The rows hold 7 crystals that contain oxygen. Their mean nearest-neighbour distance and maximum atomic spin moment are calculated values, obtained with PBE in CP2K 2026.2.

```
crystal             mean nearest-neighbour distance (Å)  max. spin moment of an atom (μB)
FeAsO4 (Cmcm)                                      1.76                             4.157
Hf3VO8 (Cm)                                        1.93                             1.117
MnZnO2 (Cm)                                        2.01                             4.616
Ca2MnPbO6 (I4/m)                                   2.06                             2.865
HfVO4 (R-3m)                                       2.09                             1.264
TiNbPb2O6 (P4/mmm)                                 2.16                             0.000
La2NiO4 (I4/mmm)                                   2.22                             0.922
```

The mean nearest-neighbour distance of La2NiO4 is the largest here, at 2.22 Å. That of FeAsO4 is the smallest, at 1.76 Å. Crystals with a larger maximum atomic spin moment tend to have a smaller mean nearest-neighbour distance. One exception is Ca2MnPbO6. Its maximum atomic spin moment is larger than that of Hf3VO8, 2.865 μB against 1.117 μB. Yet its mean nearest-neighbour distance is larger, 2.06 Å against 1.93 Å.